Using the unnamed code and PBEsol, we obtained the minimum direct gap, lattice thermal conductivity at 300 K and maximum zone-centre phonon frequency without LO shift of 8 crystals that contain phosphorus, listed in the table that follows.

```
crystal     structure  minimum direct gap (eV)  lattice thermal conductivity at 300 K (W/(m K))  max. phonon at Γ, no LO shift (cm⁻¹)
AlGa3P4           R3m                     1.70                                               50                                446.34
Al2Ga3P5         Imm2                     1.48                                               38                                443.89
Al3Ga2P5        I-4m2                     1.52                                               36                                471.90
AlGa3As2P2        R3m                     1.08                                               30                                433.40
Al3Sb2P          Imm2                     0.80                                               29                                410.36
Ga2In5P7          R3m                     0.58                                               26                                362.78
Mg2PN3         Cmc2_1                     4.33                                               25                                984.76
Al2Ga2SbP3       Amm2                     0.16                                               22                                412.95
```

Crystals with a larger minimum direct gap tend to have a higher maximum zone-centre phonon frequency without LO shift as well, though not necessarily without exceptions. Compare AlGa3P4 and Al3Ga2P5. AlGa3P4 has the larger minimum direct gap, 1.70 eV against 1.52 eV, yet the maximum zone-centre phonon frequency without LO shift of AlGa3P4, at 446.34 cm⁻¹, is lower than the 471.90 cm⁻¹ of Al3Ga2P5. The minimum direct gap is largest for Mg2PN3 (4.33 eV) and smallest for Al2Ga2SbP3 (0.16 eV).